Properties of tin vacancies: outward shift of the neighbours and maximum shift of a host atom

Listed here are 8 tin vacancies together with their outward shift of the neighbours and maximum shift of a host atom. All values were obtained from MACE-MPA-0 calculations carried out in MACE.

| crystal | crystal structure | defect | mean outward shift of neighbours (Å) | max. shift of a host atom (Å) |
|---|---|---|---|---|
| BaSnO3 | cubic perovskite | Sn vacancy, cell of 39 atoms | 0.090 | 0.096 |
| FeCu2SnSe4 | I-42m | Sn vacancy, cell of 31 atoms | −0.085 | 0.130 |
| SnC | P6_3mc | Sn vacancy (site 1 of 2), +0.8% biaxial strain in the (0001) plane, cell of 31 atoms | 0.173 | 0.266 |
| LiLaSnP2 | Pmmm | Sn vacancy, cell of 29 atoms | −0.207 | 0.271 |
| CdSnO3 | C2/m | Sn vacancy, cell of 29 atoms | 0.204 | 0.370 |
| Si2Sn | P3m1 | Sn vacancy (site 2 of 2), cell of 23 atoms | −0.397 | 0.428 |
| Ge5Sn | P3m1 | Sn vacancy, cell of 23 atoms | −0.440 | 0.488 |
| Ge2Sn3 | R3m | Sn vacancy (site 2 of 6), cell of 29 atoms | −0.557 | 0.616 |

Crystals with a larger maximum shift of a host atom generally have a smaller outward shift of the neighbours. Compared with the Sn vacancy in FeCu2SnSe4, the Sn vacancy in CdSnO3 has a larger maximum shift of a host atom (0.370 Å versus 0.130 Å) but a larger outward shift of the neighbours (0.204 Å versus −0.085 Å), contrary to the general pattern. A similar maximum shift of a host atom, 0.266 Å for the Sn vacancy in SnC and 0.271 Å for the Sn vacancy in LiLaSnP2, does not imply a similar outward shift of the neighbours here, since the values are 0.173 Å and −0.207 Å. Among these crystals, the Sn vacancy in Ge2Sn3 shows the largest maximum shift of a host atom (0.616 Å), while the Sn vacancy in BaSnO3 shows the smallest (0.096 Å).